Below are 8 crystals of space group P-62m. Their densities of states near the Fermi level were computed at the PBEsol level with SIESTA 5.4.2. Before these calculations, all structures had been relaxed with r2SCAN. One column is not a calculated result. The mean atomic mass follows from the formula of each crystal.

```
crystal  DOS within 0.2 eV of the Fermi level (states/eV per atom)  mean atomic mass (u)
LuAgSn                                                        0.15                 133.8
Ni2Ge                                                         0.34                  63.3
Y3TiO6                                                        0.46                  41.1
ZrAlNi                                                        0.52                  59.0
ZrHfSn                                                        0.52                 129.5
Pd2As                                                         0.55                  95.9
TiGaNi                                                        0.61                  58.8
LaInPt                                                        0.76                 149.6
```

The highest density of states near the Fermi level in the table belongs to LaInPt, at 0.76 states/eV per atom. The lowest belongs to LuAgSn, at 0.15 states/eV per atom. Does the mean atomic mass follow the density of states near the Fermi level? For these crystals, no clear pattern emerges.